**Calculated gap between filled and empty levels and change in volume per atom for a set of germanium-doped crystals**

For 10 germanium-doped crystals, the gap between filled and empty levels and change in volume per atom given here were obtained from calculations with r2SCAN+rVV10, performed in VASP.

\begin{tabular}{lrrrr}
\hline
crystal & crystal structure & defect & gap between filled and empty levels (eV) & change in volume (\%) \\
\hline
BiSb3Se6 & R3m & Ge-doped, cell of 30 atoms & 0.000 & -2.0 \\
Lu4P2S3 & P-6m2 & Ge-doped, cell of 27 atoms & 0.000 & 1.1 \\
HgCN2 & P2\_1/c & Ge-doped, cell of 32 atoms & 0.000 & 4.7 \\
Sn2Sb2Te4S & P-3m1 & Ge-doped, cell of 36 atoms & 0.000 & -1.8 \\
Nb6As5P & C2 & Ge-doped, cell of 36 atoms & 0.000 & 0.0 \\
Al3GaO6 & R3 & Ge-doped, cell of 40 atoms & 0.480 & 2.2 \\
WTe2 & P6\_3/mmc & Ge-doped, cell of 24 atoms & 0.519 & -0.2 \\
Bi2SeO5 & Aem2 & Ge-doped, cell of 32 atoms & 1.200 & -0.6 \\
PbO & P4/nmm & Ge-doped, cell of 32 atoms & 1.253 & -2.1 \\
BN & P-6m2 & Ge-doped, cell of 36 atoms & 1.286 & 9.0 \\
\hline
\end{tabular}

The largest change in volume per atom in the table belongs to Ge-doped BN, with 9.0 %. The smallest change in volume per atom is that of Ge-doped PbO, with -2.1 %. In the present set, the change in volume per atom offers no clear indication of the gap between filled and empty levels.